The table lists the minimum direct gaps of 6 crystals of space group P4/mbm, calculated with PBE in CP2K. Relaxation of the structures was done separately, with PBEsol. The mean atomic mass follows directly from each formula.

```json
[
  {"crystal": "LiNbO3", "mean atomic mass (u)": 30, "minimum direct gap (eV)": 2.1},
  {"crystal": "MoTeO6", "mean atomic mass (u)": 40, "minimum direct gap (eV)": 0.4},
  {"crystal": "Sr2GaSbO6", "mean atomic mass (u)": 46, "minimum direct gap (eV)": 0.8},
  {"crystal": "LiTaO3", "mean atomic mass (u)": 47, "minimum direct gap (eV)": 2.9},
  {"crystal": "AgNbO3", "mean atomic mass (u)": 50, "minimum direct gap (eV)": 0.9},
  {"crystal": "WTeO6", "mean atomic mass (u)": 51, "minimum direct gap (eV)": 0.5}
]
```

In this table, mean atomic mass and minimum direct gap show no clear relation. The largest minimum direct gap in the table belongs to LiTaO3, 2.9 eV, the smallest to MoTeO6, 0.4 eV.